### Calculated work function and surface energy of films that contain gold

The table lists the work function and surface energy of 9 films that contain gold, calculated with PBEsol in Quantum ESPRESSO.

| crystal | crystal structure | film | work function (eV) | surface energy (J/m²) |
|---|---|---|---|---|
| In8CuAu(010) | C222 | 17.9 Å | 3.961 | 0.510 |
| Mn2AuIr(110) | P4/mmm | 4.0 Å | 4.787 | 1.994 |
| ZnAu(10-10) | NiAs type | 6.8 Å | 4.235 | 0.747 |
| AlNi2AuSb2(11-20) | R3m | 4.2 Å | 4.710 | 1.040 |
| LiAu3(111) | Cu3Au type | 6.9 Å | 4.740 | 1.005 |
| AuPd(11-20) | WC type | 5.6 Å | 5.268 | 1.644 |
| AgAu4(10-11) | R-3m | 7.4 Å | 5.071 | 1.207 |
| NiAu3(111) | Cu3Au type | 6.9 Å | 5.335 | 1.201 |
| InAg2Au(11-20) | P3m1 | 9.0 Å | 4.341 | 0.746 |

As a rule, where the work function is larger, the surface energy is higher too. One exception is NiAu3(111). Its work function is larger than that of Mn2AuIr(110), 5.335 eV against 4.787 eV, but its surface energy is lower, 1.201 J/m² against 1.994 J/m².